### Table of minimum direct gap, effective hole mass and effective electron mass: crystals of space group R-3

Logged here are 12 crystals of space group R-3 with their minimum direct gap, effective hole mass and effective electron mass, computed at the PBEsol level using GPAW.

| crystal | minimum direct gap (eV) | hole mass (mₑ) | electron mass (mₑ) |
|---|---|---|---|
| ZnPtF6 | 2.13 | 3.2 | 2.7 |
| MgZrB2O6 | 4.37 | 2.2 | 2.3 |
| TiCdB2O6 | 2.90 | 1.1 | 2.1 |
| Ba2Hf7S16 | 1.76 | 1.2 | 1.7 |
| MgTiS3 | 1.10 | 0.5 | 1.0 |
| LuScB2S6 | 1.96 | 0.6 | 0.9 |
| YScB2S6 | 1.95 | 0.6 | 0.9 |
| ScCu3Se3 | 0.82 | 0.3 | 0.9 |
| ScCu3S3 | 1.11 | 0.4 | 0.8 |
| Na2WSnO6 | 3.06 | 3.1 | 0.6 |
| Si3GeO8 | 2.85 | 1.4 | 0.4 |
| ZnSnBr6 | 0.85 | 0.5 | 0.3 |

Where the minimum direct gap is larger, the effective hole mass is mostly larger as well, though not in every case. It does not hold for MgZrB2O6 against ZnPtF6: minimum direct gap 4.37 eV against 2.13 eV, but effective hole mass 2.2 mₑ against 3.2 mₑ, so the effective hole mass of MgZrB2O6 is smaller.

Likewise for LuScB2S6 and Ba2Hf7S16, where LuScB2S6 has the larger minimum direct gap of the two at 1.96 eV (against 1.76 eV for Ba2Hf7S16) but an effective hole mass of 0.6 mₑ, which is smaller than the 1.2 mₑ found for Ba2Hf7S16. Of the crystals listed, MgZrB2O6 has the largest minimum direct gap, at 4.37 eV, whilst ScCu3Se3 has the smallest, at 0.82 eV.